For 9 crystals that contain nickel, the table gives the density, formation energy and volume per atom. These are calculated values, obtained with SevenNet-l3i5 in SevenNet 0.13.0. The column with the mean atomic mass needs no calculation, since it follows from the formula.

\begin{tabular}{lrrrrr}
\hline
crystal & structure & density (g/cm³) & formation energy (eV/atom) & mean atomic mass (u) & volume per atom (Å³) \\
\hline
Al6NiRh2Ru3 & Immm & 7.571 & -0.8668 & 61 & 13.34 \\
TiNi3 & P6\_3/mmc & 7.966 & -0.5031 & 56 & 11.67 \\
NiRuSiGe & P2\_1 & 8.259 & -0.4514 & 65 & 13.09 \\
Zr6Ga2Ni & P-62m & 6.819 & -0.4178 & 83 & 20.17 \\
CoNi3Si8 & Imma & 4.834 & -0.3998 & 38 & 13.16 \\
VNiSi & half-Heusler & 5.576 & -0.3599 & 46 & 13.67 \\
MnFe5Co2NiPt & Pm & 10.098 & -0.0628 & 71 & 11.61 \\
Fe2Co3Ni3 & P4mm & 8.726 & -0.0471 & 58 & 11.05 \\
Fe6Ni3Ir2Ru & Cmmm & 11.180 & -0.0455 & 83 & 12.34 \\
\hline
\end{tabular}

As a rule, the volume per atom is smaller where the density is higher, with some exceptions. One exception is Zr6Ga2Ni, with a density of 6.819 g/cm³ and a volume per atom of 20.17 Å³, compared with CoNi3Si8, with a density of 4.834 g/cm³ and a volume per atom of 13.16 Å³. Its density is higher, but its volume per atom is larger. Zr6Ga2Ni has the larger volume per atom, yet it is the denser of the two. The reason is that its atoms are heavier on average: 83 u against 38 u for CoNi3Si8. The mean volume per atom is 11.67 Å³ for the 3 crystals that contain iron and 14.18 Å³ for all others.

Calculations of this kind do not show whether all of these crystals can be made. Some of them exist only on paper.